# Formation energy, maximum zone-centre phonon frequency without LO shift and lattice parameter a in a set of crystals of space group I4mm

The 9 crystals of space group I4mm in the table below are compared by their formation energy, maximum zone-centre phonon frequency without LO shift and lattice parameter a, which were computed with SIESTA at the PBEsol level. The mean atomic mass is included for comparison, and it is obtained from the chemical formula rather than from the calculations.

| crystal | mean atomic mass (u) | formation energy (eV/atom) | max. phonon at Γ, no LO shift (cm⁻¹) | a (Å) |
|---|---|---|---|---|
| WSiGe | 95 | -0.18 | 373 | 3.262 |
| YScInN3 | 48 | -1.46 | 575 | 3.321 |
| In2AuSn2 | 133 | -0.04 | 123 | 3.307 |
| LaAlPbO4 | 62 | -2.74 | 663 | 3.779 |
| SrLaAlO4 | 45 | -3.38 | 690 | 3.763 |
| LaAl3Pt | 83 | -0.82 | 349 | 4.332 |
| In2PdSn2 | 115 | -0.19 | 131 | 3.282 |
| LaAl3Cu | 57 | -0.45 | 346 | 4.249 |
| Nb3RuCN2 | 60 | -0.69 | 655 | 4.369 |

At 690 cm⁻¹, the maximum zone-centre phonon frequency without LO shift of SrLaAlO4 is the highest in the table, whereas In2AuSn2 has the lowest maximum zone-centre phonon frequency without LO shift, with 123 cm⁻¹. The maximum zone-centre phonon frequency without LO shift and the formation energy appear to be inversely linked, since a higher maximum zone-centre phonon frequency without LO shift generally comes with a lower formation energy in this set. When WSiGe and LaAl3Cu are compared, the tendency is reversed: WSiGe has the higher maximum zone-centre phonon frequency without LO shift, 373 cm⁻¹ against 346 cm⁻¹, yet its formation energy is higher, -0.18 eV/atom against -0.45 eV/atom. If the table is split into the 3 crystals that contain indium and the others, the mean maximum zone-centre phonon frequency without LO shift is 276 cm⁻¹ for the first group and 513 cm⁻¹ for the second.